This table holds calculated minimum direct gaps for 7 crystals that contain oxygen. The method was HSE06, run in VASP 6.6.1. All structures had first been relaxed with PBEsol. The mean atomic mass comes from the formula alone. No calculation is needed for it.

| crystal | structure | mean atomic mass (u) | minimum direct gap (eV) |
|---|---|---|---|
| AlCuW2O8 | P2 | 48.85 | 1.58 |
| ScTaO4 | Cmmm | 48.32 | 4.13 |
| KLaTi2O6 | I-42m | 36.97 | 3.40 |
| YVO4 | I4_1/amd | 33.97 | 4.46 |
| AlAsO4 | P-42_1m | 27.65 | 3.61 |
| SiGeO4 | P2 | 27.45 | 6.13 |
| ScCuSi2O6 | C2/c | 26.07 | 4.59 |

In minimum direct gap, SiGeO4 leads the table with 6.13 eV. AlCuW2O8 comes last with 1.58 eV. In most pairs of crystals, the one with the larger minimum direct gap has the lower mean atomic mass. Check ScTaO4 and KLaTi2O6 for yourself. ScTaO4 has the larger minimum direct gap (4.13 eV, against 3.40 eV for KLaTi2O6), yet its mean atomic mass (48.32 u) is higher than that of KLaTi2O6 (36.97 u).